## Computed mean nearest-neighbour distance, Poisson's ratio, transverse speed of sound and Young's modulus for crystals that contain copper

This table holds mean nearest-neighbour distance, Poisson's ratio, transverse speed of sound and Young's modulus for 13 crystals that contain copper. The calculations used PBEsol as implemented in the unnamed plane-wave code.

| crystal | structure | mean nearest-neighbour distance (Å) | Poisson's ratio | transverse speed of sound (km/s) | Young's modulus (GPa) |
|---|---|---|---|---|---|
| Y3Zn2Cu | P4/mmm | 3.00 | 0.29 | 2.39 | 88.50 |
| CaCuBi | P6_3mc | 2.82 | 0.24 | 2.15 | 85.90 |
| ZrHfCu | I4mm | 2.80 | 0.31 | 2.34 | 143.82 |
| Ti5Al4Cu | P4/mmm | 2.75 | 0.27 | 3.94 | 174.40 |
| NbCuRhRu | P4mm | 2.61 | 0.34 | 2.90 | 240.02 |
| CdCu2SnTe4 | Aem2 | 2.60 | 0.36 | 1.56 | 40.56 |
| InCu2Au | P3m1 | 2.60 | 0.40 | 1.46 | 69.72 |
| ScZnCu | Cmcm | 2.59 | 0.31 | 2.66 | 114.35 |
| NbCu | NiAs type | 2.45 | 0.40 | 2.09 | 99.70 |
| VCu2 | Immm | 2.44 | 0.38 | 2.45 | 137.51 |
| BeCu2GeTeSe3 | P1 | 2.32 | 0.29 | 2.42 | 85.30 |
| FeCu3Se2S2 | Cmm2 | 2.25 | 0.28 | 1.99 | 52.03 |
| CuPdO2 | R-3m | 1.95 | 0.38 | 2.48 | 130.58 |

Crystals with a higher transverse speed of sound mostly have a higher Young's modulus as well. ScZnCu is an exception. Its transverse speed of sound is higher than that of ZrHfCu (2.66 km/s against 2.34 km/s), but its Young's modulus is lower (114.35 GPa against 143.82 GPa). This also happens for BeCu2GeTeSe3 and NbCu. BeCu2GeTeSe3 has the higher transverse speed of sound, 2.42 km/s compared with 2.09 km/s. Still, the Young's modulus of BeCu2GeTeSe3 is lower, 85.30 GPa compared with 99.70 GPa. In Young's modulus, CdCu2SnTe4 sits at the bottom with 40.56 GPa. NbCuRhRu sits at the top with 240.02 GPa.